### Computed Debye temperature, elastic constant C11 and mean nearest-neighbour distance for elemental crystals

For 12 elemental crystals, Debye temperature, elastic constant C11 and mean nearest-neighbour distance were calculated with rVV10, using VASP. The results are tabulated below.

```
crystal,elastic Debye temperature (K),C11 (GPa),mean nearest-neighbour distance (Å)
Au (fcc),123.1,144,2.98
Ag (fcc),209.3,112,2.95
Sn (diamond),185.3,52,2.90
Al (fcc),461.2,115,2.85
Pt (fcc),207.2,276,2.84
Pd (fcc),253.7,190,2.81
Re (fcc),397.3,529,2.79
Tc (fcc),468.6,413,2.76
Cu (fcc),342.7,170,2.58
Ni (fcc),477.2,266,2.50
Si (diamond),632.6,151,2.38
C (diamond),2203.1,1042,1.55
```

Elastic constant C11 and mean nearest-neighbour distance tend to move in opposite directions: where elastic constant C11 is higher, mean nearest-neighbour distance is usually smaller. Pt and Si break the pattern. Elastic constant C11: 276 GPa for Pt, 151 GPa for Si. Mean nearest-neighbour distance: 2.84 Å for Pt, 2.38 Å for Si, so the mean nearest-neighbour distance of Pt is larger. The highest elastic constant C11 in the table belongs to C (1042 GPa), the lowest to Sn (52 GPa).